The table below lists the distance to the site's neighbours and change in volume per atom of 12 point defects in crystals that contain niobium, all calculated with PBEsol in the unnamed code.

\begin{tabular}{lrrrr}
\hline
crystal & crystal structure & defect & mean distance to neighbours (Å) & change in volume (\%) \\
\hline
Ba2ScNbO6 & Fm-3m & 25\% Ti & 1.981 & -0.584 \\
HfNb3O8 & Immm & N-doped, cell of 24 atoms & 2.049 & 0.097 \\
Li2NbBiO6 & R-3 & 14.3\% Sn & 2.067 & -0.350 \\
Mg3Nb6O11 & P-3m1 & W-doped, cell of 40 atoms & 2.089 & -0.458 \\
TaNb2WO8 & Cmm2 & 12.5\% Sb & 2.257 & 1.452 \\
NbC & rock salt & 12.5\% N & 2.270 & -0.421 \\
TaNb2N3 & P-6m2 & 16.7\% O & 2.273 & 0.585 \\
NbN & WC type & Ag-doped, cell of 54 atoms & 2.380 & 0.361 \\
NbRu3 & Cu3Au type & 16.7\% Co & 2.698 & -2.750 \\
TaNbCo8Mo2 & P3m1 & Cr-doped, cell of 36 atoms & 2.728 & -0.407 \\
Nb3W & Pmmm & Ta-doped, −0.8\% biaxial strain in the (100) plane, cell of 32 atoms & 2.804 & 0.037 \\
Nb & I4/mmm & W-doped, +1.5\% biaxial strain in the (001) plane, cell of 32 atoms & 3.012 & -0.265 \\
\hline
\end{tabular}

In this table the change in volume per atom and the distance to the site's neighbours do not seem to be related in any clear way. The largest change in volume per atom in the table belongs to TaNb2WO8 with 12.5% Sb (1.452 %), the smallest change in volume per atom to NbRu3 with 16.7% Co (-2.750 %). The 3 crystals that contain tantalum have a mean change in volume per atom of 0.543 %, the others one of -0.481 %.